Using UPET with PET-OMAD-S, the density and mean nearest-neighbour distance were calculated for 11 crystals of space group I4/mmm, and the results are collected in the table below. The mean atomic mass in the table is not a result of the calculations. It follows directly from the formula of each crystal.

| crystal | density (g/cm³) | mean atomic mass (u) | mean nearest-neighbour distance (Å) |
|---|---|---|---|
| Hf2NbN3 | 12.3 | 82.0 | 2.1844 |
| W3Si4Ge2 | 10.8 | 89.9 | 2.6052 |
| SnPb4Se2S3 | 7.5 | 120.2 | 2.9312 |
| BaRu2P2 | 6.9 | 80.3 | 2.5223 |
| BaCdSb2 | 6.7 | 123.3 | 3.1384 |
| Zr3NbO8 | 6.4 | 41.2 | 2.1613 |
| Cu3BrCl2 | 5.7 | 56.9 | 2.4374 |
| LaAl4 | 4.0 | 49.4 | 2.7202 |
| BaAl2Si2 | 3.9 | 49.5 | 2.7189 |
| Mg3Cu2Cl2O4 | 3.8 | 30.4 | 2.1345 |
| Li3In | 3.2 | 33.9 | 2.9119 |

The mean atomic mass and the density seem to follow each other: in most cases, a crystal with a higher mean atomic mass also has a higher density. An exception is BaCdSb2: its mean atomic mass is higher than that of Hf2NbN3 (123.3 u against 82.0 u), yet its density is lower (6.7 g/cm³ against 12.3 g/cm³). BaCdSb2 is less dense than Hf2NbN3 even though its atoms are heavier on average. This follows from the extra room its atoms take up, 30.71 Å³ per atom against 11.11 Å³, since density is mean atomic mass over volume per atom. BaAl2Si2 and Zr3NbO8 also go against the tendency. Although BaAl2Si2 has a higher mean atomic mass than Zr3NbO8, at 49.5 u versus 41.2 u, the density of BaAl2Si2 is lower, with 3.9 g/cm³ against 6.4 g/cm³ for Zr3NbO8. The heavier atoms of BaAl2Si2 would on their own raise the density, but they take up more room, at 21.33 Å³ per atom against 10.64 Å³ for Zr3NbO8. As density is the mean atomic mass divided by the volume per atom, this is why BaAl2Si2 ends up the less dense of the two. Looking at the density, the two ends of the range are Hf2NbN3 with 12.3 g/cm³ and Li3In with 3.2 g/cm³.